Crystals that contain phosphorus: calculated mean nearest-neighbour distance, maximum atomic spin moment, formation energy and density of states near the Fermi level

The table below lists the mean nearest-neighbour distance, maximum atomic spin moment, formation energy and density of states near the Fermi level of 8 crystals that contain phosphorus, all calculated with rev-vdW-DF2 in VASP 6.6.1.

```
crystal      structure  mean nearest-neighbour distance (Å)  max. spin moment of an atom (μB)  formation energy (eV/atom)  DOS within 0.2 eV of the Fermi level (states/eV per atom)
ZnFePBr            R3m                                2.483                               2.5                       -0.11                                                      0.939
Mn2BiP2       P6_3/mmc                                2.403                               2.3                        0.11                                                      0.762
MnWP2Br2         P-6m2                                2.536                               4.3                       -0.32                                                      0.418
InFePBr           P4mm                                2.565                               2.1                       -0.04                                                      0.681
Mn2SbP2       P6_3/mmc                                2.371                               2.1                       -0.01                                                      0.602
CrPI             P-6m2                                2.531                               3.6                       -0.09                                                      0.621
Mn2As3P2Cl3       P31m                                2.420                               4.0                       -0.32                                                      0.170
MnPTe3             R-3                                2.523                               1.9                        0.01                                                      0.833
```

The maximum atomic spin moment ranges from 1.9 μB for MnPTe3 to 4.3 μB for MnWP2Br2. In these crystals, a higher formation energy generally goes along with a smaller maximum atomic spin moment. A counterexample is provided by Mn2BiP2, whose formation energy of 0.11 eV/atom is higher than the -0.04 eV/atom of InFePBr, while its maximum atomic spin moment of 2.3 μB is larger than that of InFePBr, which is 2.1 μB. Calculations of this kind do not show whether all of these crystals can actually be made, and some of them exist only on paper.